Using GPAW, PBE0@PBE calculations were carried out for 8 films with (001) faces. The table holds their calculated electron affinity and band gap. The calculations used structures relaxed beforehand with PBEsol.

| crystal | crystal structure | film | electron affinity (eV) | band gap (eV) |
|---|---|---|---|---|
| KCl(001) | rock salt | 9.3 Å | 0.664 | 7.0 |
| ZrO2(001) | Pnma | 6.5 Å | 1.957 | 6.3 |
| AlN(001) | rock salt | 4.0 Å | 1.334 | 4.8 |
| Si5Se2O8(001) | – | 9 Å, Se at the surface | 3.289 | 4.3 |
| TaNO(001) | P2_1/c | 7.7 Å | 4.196 | 3.8 |
| AgCl(001) | rock salt | 16.3 Å | 3.660 | 3.2 |
| BiS2(001) | C2/m | 13.2 Å | 3.237 | 2.4 |
| Ir2SbAsS2(001) | P2_1 | 11.8 Å | 4.153 | 1.6 |

KCl(001) had the largest band gap, at 7.0 eV, and Ir2SbAsS2(001) the smallest, at 1.6 eV. The electron affinity mostly fell as the band gap rose across the table. Against this, TaNO(001) had a larger band gap than BiS2(001) (3.8 eV and 2.4 eV), while its electron affinity was larger (4.196 eV and 3.237 eV).